This file covers 9 films that contain tellurium. Their ionisation energy and minimum direct gap are results of calculations with HSE06@PBE in GPAW 26.7.0, not measured values. Structural relaxation was carried out separately, with PBEsol, before the properties were computed.

| crystal | crystal structure | film | ionisation energy (eV) | minimum direct gap (eV) |
|---|---|---|---|---|
| SnPbTeSe(11-20) | R3m | 4.4 Å | 4.91 | 1.6 |
| NaGaTe2(101) | I4/mcm | 7.8 Å | 5.37 | 1.9 |
| Ge2BiSbTe5(010) | Cm | 12.1 Å | 4.84 | 1.0 |
| Zn2TeSe(11-20) | P3m1 | 6.2 Å | 6.15 | 3.0 |
| Cd2TeSe(11-20) | R3m | 8.9 Å | 5.91 | 2.1 |
| CdTe(10-10) | wurtzite | 11.9 Å | 5.67 | 2.0 |
| Ge2TeS(010) | Cm | 9.9 Å | 4.91 | 1.1 |
| LiBiTeSe(100) | Pmn2_1 | 4.5 Å | 5.20 | 1.8 |
| ZnTe(11-20) | wurtzite | 12.8 Å | 5.68 | 2.7 |

Crystals with a larger minimum direct gap tend to have a higher ionisation energy as well, although the relation is not strict. ZnTe(11-20) and Cd2TeSe(11-20) run against the tendency: with a minimum direct gap of 2.7 eV against 2.1 eV, ZnTe(11-20) has the larger minimum direct gap, whereas its ionisation energy, 5.68 eV against 5.91 eV, is lower. Values of the ionisation energy lie between 4.84 eV, for Ge2BiSbTe5(010), and 6.15 eV, for Zn2TeSe(11-20).